Here we collect 6 crystals that contain hafnium. For each one the table gives the effective hole mass, mean nearest-neighbour distance and effective electron mass, calculated with LDA using GPAW 26.7.0.

```
crystal             structure  hole mass (mₑ)  mean nearest-neighbour distance (Å)  electron mass (mₑ)
HfSnO3       cubic perovskite             0.4                                2.205                0.24
Zr3HfPb4S12                Pm             0.6                                2.548                0.69
Zr3HfO8                  C222             1.1                                2.040                0.59
ZrHf3O8                 P-43m             1.3                                2.068                0.91
HfGeSn2O8                Cmm2             1.5                                1.955                0.29
HfSiO4                   Cmmm             1.6                                1.840                0.54
```

On the whole, a larger mean nearest-neighbour distance goes with a smaller effective hole mass in this table. Expect some exceptions. An example that breaks the pattern: Zr3HfPb4S12 (mean nearest-neighbour distance 2.548 Å, effective hole mass 0.6 mₑ) and HfSnO3 (mean nearest-neighbour distance 2.205 Å, effective hole mass 0.4 mₑ). Although the mean nearest-neighbour distance of Zr3HfPb4S12 is larger, its effective hole mass is larger. Among these crystals, Zr3HfPb4S12 has the largest mean nearest-neighbour distance (2.548 Å) and HfSiO4 the smallest (1.840 Å).